I ran optB88-vdW calculations in CP2K on 9 films that contain niobium, and the table below collects their work function and density of states near the Fermi level. I used structures that had already been relaxed with PBEsol.

```
crystal	crystal structure	film	work function (eV)	DOS within 0.2 eV of the Fermi level (states/eV per atom)
Zr3Nb3Al2(0001)	–	10 Å, Nb at the surface	4.496	1.12
Nb2HF(001)	–	8 Å, F at the surface	5.372	1.08
Nb2HBr(001)	–	8 Å, Br at the surface	3.922	1.06
Sc2TiNbGa4(110)	–	8 Å, Ti at the surface	3.874	0.95
NbH(001)	–	8 Å, H at the surface	3.808	0.79
ScNbGa2(110)	–	8 Å, Nb at the surface	3.948	0.76
Nb2CN(11-20)	P-6m2	4.5 Å	4.271	0.74
NbAl12(001)	Im-3	3.8 Å	4.532	0.68
TaNb3AsP3(010)	Cm	6.7 Å	4.900	0.61
```

I find the largest work function for Nb2HF(001) (5.372 eV) and the smallest for NbH(001) (3.808 eV). The work function does not follow the density of states near the Fermi level in any clear way here.